## Films with (0001) faces that contain titanium: surface energy and mean nearest-neighbour distance

The table lists the surface energy and mean nearest-neighbour distance of 11 films with (0001) faces that contain titanium, calculated with PET-OMat-S in UPET.

| crystal | crystal structure | film | surface energy (J/m²) | mean nearest-neighbour distance (Å) |
|---|---|---|---|---|
| TiNiO3(0001) | R-3 | 18.1 Å | 1.7 | 1.89 |
| TiZnO3(0001) | R-3 | 9.2 Å | 0.5 | 1.90 |
| Ti2O3(0001) | R-3c | 7.0 Å | 1.2 | 1.92 |
| Ti3N2(0001) | R-3c | 7.2 Å | 2.6 | 2.00 |
| Ti3Se4(0001) | P6_3/m | 3.6 Å | 0.4 | 2.48 |
| TiGe(0001) | P6_3/mmc | 12.7 Å | 1.2 | 2.52 |
| TiW4(0001) | R-3m | 13.8 Å | 3.3 | 2.64 |
| TiPd3(0001) | P6_3/mmc | 6.8 Å | 1.5 | 2.68 |
| Ti(0001) | hcp | 9.3 Å | 1.7 | 2.78 |
| HfTi3(0001) | P6_3/mmc | 9.3 Å | 1.7 | 2.83 |
| Ti3Sn(0001) | P6_3/mmc | 7.1 Å | 1.4 | 2.87 |

Of all the entries, TiW4(0001) has the highest surface energy, at 3.3 J/m². The lowest surface energy, 0.4 J/m², is found for Ti3Se4(0001). The mean nearest-neighbour distance does not follow the surface energy in any clear way here.